This table brings together the formation energy and volume per atom of 13 crystals of space group C2/c. The numbers come from calculations with SevenNet-0 in SevenNet 0.13.0.

```
crystal    formation energy (eV/atom)  volume per atom (Å³)
Hf4Ta2In5                      -0.047                 21.96
FeAs4                          -0.165                 18.33
NaAlSi2O6                      -2.784                 10.42
AuAsO3                         -0.729                 20.46
CaSiSnO5                       -2.540                 12.72
NaSbS2                         -0.684                 25.13
Ca2InPd2                       -0.724                 23.62
CaGeSnO5                       -2.130                 13.37
LiAuS2                         -0.432                 19.63
NaTiAgO3                       -1.950                 13.75
GaAuO3                         -0.837                 12.65
YScSi2O7                       -3.219                 12.66
CeHfO4                         -3.507                 12.96
```

The largest volume per atom belongs to NaSbS2 and the smallest volume per atom to NaAlSi2O6, with 25.13 Å³ and 10.42 Å³ respectively. As a rule, though not without exceptions, a crystal with a larger volume per atom in this table also has a higher formation energy.

Not every crystal fits, though. Ca2InPd2 has a volume per atom of 23.62 Å³ against 18.33 Å³ for FeAs4, but its formation energy, at -0.724 eV/atom, is lower than the -0.165 eV/atom of FeAs4. Splitting the table helps here: crystals that contain oxygen (8 of them) average 13.62 Å³ in volume per atom, the remaining ones 21.73 Å³.